Calculated minimum direct gaps for crystals that contain lead

For 18 crystals that contain lead, I calculated the minimum direct gaps with r2SCAN in GPAW 26.7.0, and the results are in the table below. These calculations start from structures that had already been relaxed with PBE. Unlike the other columns, the mean atomic mass is simply worked out from the formula.

```
crystal	minimum direct gap (eV)	mean atomic mass (u)
TlPbI3 (cubic perovskite)	1.68	158.5
CdPbTeSe (P3m1)	1.35	131.5
Pb2SeS (R3m)	1.72	131.4
SnPb2Se4 (Ama2)	1.71	121.3
K2Pb2SbP (P3m1)	0.44	107.6
HfPbO3 (R3m)	3.44	86.7
ZnPbS2 (P3m1)	1.87	84.2
Cs2SnPbCl6 (P4/mmm)	1.68	80.4
ScTaPb2O6 (Fm-3m)	3.03	73.6
PbZrO3 (P4mm)	3.05	69.3
SrZrHfPbO6 (R3m)	4.32	66.1
SiPbC2 (P3m1)	0.80	64.8
BaSrSnPbO6 (P3m1)	2.09	64.7
TiPbSO2 (P4mm)	1.70	63.8
Ba2TiPbO6 (P4/mmm)	1.35	62.6
Zn2GePbO6 (R3)	0.55	50.7
SrTi2PbO6 (P4mm)	2.83	48.7
Si2GePbO8 (Pm)	1.19	38.7
```

Looking at minimum direct gap, SrZrHfPbO6 comes out highest at 4.32 eV and K2Pb2SbP lowest at 0.44 eV. I can't see any clear relation between the mean atomic mass and the minimum direct gap in this table.